A look at the distance to the site's neighbours and change in volume per atom of point defects in crystals that contain silicon

Using CP2K and LDA, I worked out the distance to the site's neighbours and change in volume per atom of 9 point defects in crystals that contain silicon. The results are gathered in the table.

| crystal | crystal structure | defect | mean distance to neighbours (Å) | change in volume (%) |
|---|---|---|---|---|
| CoNiSi4 | R-3m | 25% As | 2.582 | 6.7 |
| SiGe3 | P-6m2 | 12.5% Sb | 2.598 | 2.5 |
| Si3Ge7 | R3m | In-doped, cell of 30 atoms | 2.543 | 1.9 |
| NiSi2 | fluorite | 12.5% Cu | 2.367 | 1.8 |
| Si11Ge3 | Cm | Ga-doped, cell of 28 atoms | 2.379 | 0.1 |
| Si2Ge2SnC | P3m1 | 25% B, −2% biaxial strain in the (0001) plane | 1.548 | −1.5 |
| Si7Sn9 | Cm | 11.1% Ga | 2.445 | −2.5 |
| Si11Ge | P-4m2 | 9.09% B | 2.096 | −7.1 |
| Si3Sn5 | Cm | 20% C | 2.283 | −16.5 |

I see a general tendency for the change in volume per atom to be larger when the distance to the site's neighbours is larger. It is a tendency, not a law. The rule does not hold for Si7Sn9 with 11.1% Ga compared with NiSi2 with 12.5% Cu. Its distance to the site's neighbours is larger (2.445 Å versus 2.367 Å), but its change in volume per atom is smaller (−2.5 % versus 1.8 %). A second exception involves Si3Sn5 with 20% C and Si2Ge2SnC with 25% B: Si3Sn5 with 20% C has the larger distance to the site's neighbours (2.283 Å against 1.548 Å), yet its change in volume per atom of −16.5 % is smaller than the −1.5 % of Si2Ge2SnC with 25% B. CoNiSi4 with 25% As has the largest change in volume per atom here (6.7 %), while Si3Sn5 with 20% C sits at the other end with −16.5 %. On average, the change in volume per atom is −6.8 % for the 3 crystals that contain tin and 1.0 % for the rest.